Each row is one of 7 crystals that contain boron, with its calculated density and maximum zone-centre phonon frequency without LO shift. The method was PET-OMat-S, and the program was UPET.

| crystal | structure | density (g/cm³) | max. phonon at Γ, no LO shift (cm⁻¹) |
|---|---|---|---|
| AlB2PN2 | Cm | 2.26 | 1389 |
| KB2C6 | Amm2 | 1.74 | 1331 |
| In2BN3 | P6_3mc | 6.15 | 1180 |
| Cd3Ge3B2C2 | P-6m2 | 6.25 | 637 |
| Y2GaBN4 | P3m1 | 4.64 | 1225 |
| GaBPN | P3m1 | 4.33 | 872 |
| MgFe2B2 | I4/mmm | 5.24 | 586 |

Where the density is higher, the maximum zone-centre phonon frequency without LO shift is mostly lower. AlB2PN2 breaks the tendency. With 2.26 g/cm³, its density is higher than the 1.74 g/cm³ of KB2C6. Its maximum zone-centre phonon frequency without LO shift of 1389 cm⁻¹ is higher than the 1331 cm⁻¹ of KB2C6.

The density of Cd3Ge3B2C2 is the highest here, at 6.25 g/cm³. That of KB2C6 is the lowest, at 1.74 g/cm³. The density of In2BN3 is 6.15 g/cm³, that of Cd3Ge3B2C2 is 6.25 g/cm³, nearly the same. The maximum zone-centre phonon frequency without LO shift is 1180 cm⁻¹ for In2BN3 but 637 cm⁻¹ for Cd3Ge3B2C2.